### Point defects in crystals that contain germanium compared by maximum atomic spin moment and gap between filled and empty levels

The table lists the maximum atomic spin moment and gap between filled and empty levels of 9 point defects in crystals that contain germanium, calculated with PBE in VASP 6.6.1. Structure relaxation was done separately, with PBEsol.

| crystal | crystal structure | defect | max. spin moment of an atom (μB) | gap between filled and empty levels (eV) |
|---|---|---|---|---|
| Zr3GeO8 | I-42m | V-doped, cell of 24 atoms | 1.024 | 0.675 |
| Si2GeN4 | Pm | C-doped, cell of 28 atoms | 0.351 | 0.517 |
| Ge3N4 | P6_3/m | C-doped, cell of 28 atoms | 0.380 | 0.500 |
| In2Ge2O7 | C2/m | Ga-doped, cell of 33 atoms | 0.286 | 0.019 |
| CoGe | P2_13 | Ge vacancy, cell of 31 atoms | 0.468 | 0.000 |
| GePbC2 | P-4m2 | H interstitial, cell of 33 atoms | 0.227 | 0.000 |
| Ge | diamond | Ge vacancy, cell of 31 atoms | 0.000 | 0.000 |
| SiGe6Sn5 | P3m1 | Ge vacancy (site 4 of 6), cell of 35 atoms | 0.000 | 0.000 |
| Ge2SiN4 | P1 | In-doped, cell of 28 atoms | 0.129 | 0.000 |

The maximum atomic spin moment tends to be larger where the gap between filled and empty levels is larger. One exception: Ga-doped In2Ge2O7 has a larger gap between filled and empty levels than the Ge vacancy in CoGe (0.019 eV against 0.000 eV), while its maximum atomic spin moment is smaller (0.286 μB against 0.468 μB).